Minimum direct gaps of crystals of three elements

The minimum direct gaps in this table come from revPBE calculations in ABINIT 10.8.3 and cover 11 crystals of three elements. The crystal structures were relaxed with PBEsol before these calculations. The mean atomic mass is not a calculated result. It follows from the formula.

| crystal | mean atomic mass (u) | minimum direct gap (eV) |
|---|---|---|
| LiSi2N3 (Cmc2_1) | 17.52 | 5.7 |
| NaO3F (P2_13) | 18.00 | 2.8 |
| Al2SiO5 (Cmcm) | 20.26 | 5.8 |
| KHS (P2_1/m) | 24.06 | 3.6 |
| NaBrO3 (P2_13) | 30.18 | 4.5 |
| Be4CdS5 (I-4m2) | 30.88 | 2.9 |
| KNbO3 (Amm2) | 36.00 | 2.9 |
| Si14GeSn (P-42m) | 36.53 | 0.3 |
| HfSiO4 (Cmmm) | 45.10 | 2.0 |
| LuTaO4 (P-4m2) | 69.99 | 2.7 |
| SnPbO3 (cubic perovskite) | 74.78 | 2.5 |

- Minimum direct gap ranges from 0.3 eV for Si14GeSn up to 5.8 eV for Al2SiO5.
- On the whole, mean atomic mass falls as minimum direct gap rises in this table, with some exceptions.
- One exception is NaBrO3: its minimum direct gap is larger than that of NaO3F (4.5 eV against 2.8 eV), yet its mean atomic mass is higher (30.18 u against 18.00 u).